### Densities of states near the Fermi level of crystals that contain zinc

Below you'll find 13 crystals that contain zinc with their densities of states near the Fermi level. These are calculated values. The method was TPSS, run in VASP. The structures were not relaxed with the method used here. That step was done with PBEsol. The mean atomic mass column comes straight from the formula, not from any calculation.

```
crystal     structure  mean atomic mass (u)  DOS within 0.2 eV of the Fermi level (states/eV per atom)
VZn6Mo         P4/mmm                 67.40                                                      0.312
ZnGeB4           Pmmm                 30.21                                                      0.207
Zn4Cu2AuPt       Pmmm                 97.58                                                      0.264
LiLaZn4Ge4       P4mm                 69.79                                                      0.186
ZnCu2P2        I4/mmm                 50.88                                                      0.309
ZnGeSn2N4         I-4                 53.93                                                      0.153
Sr2TiZnO6      P4/mmm                 38.45                                                      0.685
ZnCo3C          Pm-3m                 50.84                                                      0.562
CaZn2Sb2        P-3m1                 82.87                                                      0.037
ZnPbAsI          Pmm2                118.60                                                      0.306
ZnInB4           Pmmm                 37.24                                                      0.146
ZnPbB4           Pmmm                 52.64                                                      0.244
ZnCr4GeC2       P-6m2                 46.25                                                      0.797
```

The highest density of states near the Fermi level belongs to ZnCr4GeC2, with 0.797 states/eV per atom. The lowest belongs to CaZn2Sb2, with 0.037 states/eV per atom. In this set, the density of states near the Fermi level doesn't follow the mean atomic mass in any clear direction.